Using the unnamed code at the PBEsol level, we calculated the electron affinity and ionisation energy of 7 sheets that contain platinum. The table summarizes the results.

| crystal | electron affinity (eV) | ionisation energy (eV) |
|---|---|---|
| PtSe2 | 4.3 | 5.7 |
| PtS2 | 4.6 | 6.4 |
| PtSnSe2S2 | 4.7 | 5.4 |
| PdPtBrCl3 | 4.9 | 6.1 |
| ZrPtSnSe6 | 5.0 | 5.7 |
| ZrPtSn2Se4S4 | 5.3 | 5.9 |
| Mn2NiPtCl8 | 5.8 | 5.8 |

The ionisation energy spans from 5.4 eV for PtSnSe2S2 to 6.4 eV for PtS2. Knowing the electron affinity of a crystal in this table says little about its ionisation energy. The mean ionisation energy is 5.7 eV among the 4 crystals that contain selenium and 6.1 eV among the others.